### Crystals that contain gallium: calculated band gaps

For 18 crystals that contain gallium, we calculated the band gaps with HSEsol, using VASP 6.6.1, and the results are collected in the table below. All structures had previously been relaxed with PBEsol, a different method from the one used for the properties. The mean atomic mass is included for reference and is obtained from the formula alone, not from the calculations.

```
crystal     structure  band gap (eV)  mean atomic mass (u)
ScAl3Ga2N6       P3m1           3.56                    29
Sc3Zn2GaO8       R-3m           4.65                    33
ScAlGa2N4       P-42m           3.83                    33
GaAlP2         Pmn2_1           2.17                    40
Al3Ga4P7          R3m           2.10                    41
Ga3InO6            R3           3.78                    42
AlGaInN3           Cm           2.36                    42
AlGa3Ag4O8       R-3m           2.22                    50
GaInN2           P3m1           1.38                    53
Ga2Cu2SeS3         Pc           1.88                    55
Al2Ga2As3P       Amm2           1.88                    56
Al3Ga2As5        Imm2           2.01                    60
GaIn2BiO6          R3           2.81                    60
Al3GaInAs5         Cm           1.75                    64
Ga3SbP2         I-4m2           1.25                    65
Al2Ga2Sb3N         Pm           0.00                    72
Ga2In2As3P        R3m           0.70                    78
GaIn2As3           Cc           0.60                    87
```

Crystals with a larger band gap tend to have a lower mean atomic mass. The trend does not hold for GaIn2BiO6 and Al3Ga4P7. Although the band gap of GaIn2BiO6, 2.81 eV, is larger than that of Al3Ga4P7, 2.10 eV, its mean atomic mass is higher, at 60 u against 41 u. Among these crystals, Sc3Zn2GaO8 has the largest band gap at 4.65 eV, while Al2Ga2Sb3N has the smallest at 0.00 eV.